### Point defects in crystals that contain oxygen: change in volume per atom, distance to the site's neighbours and maximum gap near the Fermi level

Here are 7 point defects in crystals that contain oxygen. The change in volume per atom, distance to the site's neighbours and maximum gap near the Fermi level in each row come from r2SCAN+rVV10 calculations run in the unnamed code.

```
crystal    crystal structure                      defect  change in volume (%)  mean distance to neighbours (Å)  max. gap near the Fermi level (eV)
SrO2                    Cmcm                      25% Ba                   6.0                           2.6438                                 2.8
BaSrTi2O6                R3m  As-doped, cell of 30 atoms                   6.4                           2.4317                                 0.3
TiZnO3                   R3c  As-doped, cell of 40 atoms                   5.0                           2.3962                                 0.8
FeSbO4                  Cmmm   F-doped, cell of 24 atoms                   1.6                           2.1596                                 1.1
MgO                rock salt  Cr-doped, cell of 54 atoms                   0.6                           2.1457                                 2.0
SrTiO3                I4/mcm  Se-doped, cell of 40 atoms                   0.9                           2.0010                                 1.2
InCuO2                  R-3m  Si-doped, cell of 28 atoms                  −4.0                           1.8258                                 0.5
```

Between the distance to the site's neighbours and the maximum gap near the Fermi level there is no clear pattern here. If we group by whether the crystals contain titanium, the 3 that do average 0.8 eV in maximum gap near the Fermi level, and the others 1.6 eV. The maximum gap near the Fermi level ranges from 0.3 eV for As-doped BaSrTi2O6 up to 2.8 eV for SrO2 with 25% Ba.